## Density of states near the Fermi level and work function of films that contain tungsten

This table holds calculated density of states near the Fermi level and work function for 7 films that contain tungsten. The method was PBE, run in SIESTA. The geometries come from an earlier relaxation with PBEsol.

| crystal | crystal structure | film | DOS within 0.2 eV of the Fermi level (states/eV per atom) | work function (eV) |
|---|---|---|---|---|
| W3Mo(010) | Immm | 6.7 Å | 0.784 | 4.541 |
| Ti2W3(100) | C2/m | 12.9 Å | 1.178 | 3.944 |
| TaWN2(11-20) | P-6m2 | 4.3 Å | 0.911 | 3.688 |
| W2SiGe(11-20) | P-6m2 | 9.4 Å | 0.547 | 4.393 |
| Ti3Nb2W5C10(11-20) | – | 8 Å, Nb at the surface | 0.551 | 4.088 |
| W3Si5Ge(010) | Cm | 4.6 Å | 0.447 | 4.422 |
| W2MoSi6(110) | Fmmm | 5.9 Å | 0.544 | 4.700 |

Of all the crystals here, Ti2W3(100) has the highest density of states near the Fermi level: 1.178 states/eV per atom. At the other end sits W3Si5Ge(010), with 0.447 states/eV per atom. Crystals with a larger work function tend to have a lower density of states near the Fermi level. The rule is not strict. Compare W3Mo(010) and W2SiGe(11-20). W3Mo(010) has the larger work function, 4.541 eV against 4.393 eV. But its density of states near the Fermi level, 0.784 states/eV per atom, is higher than the 0.547 states/eV per atom of W2SiGe(11-20).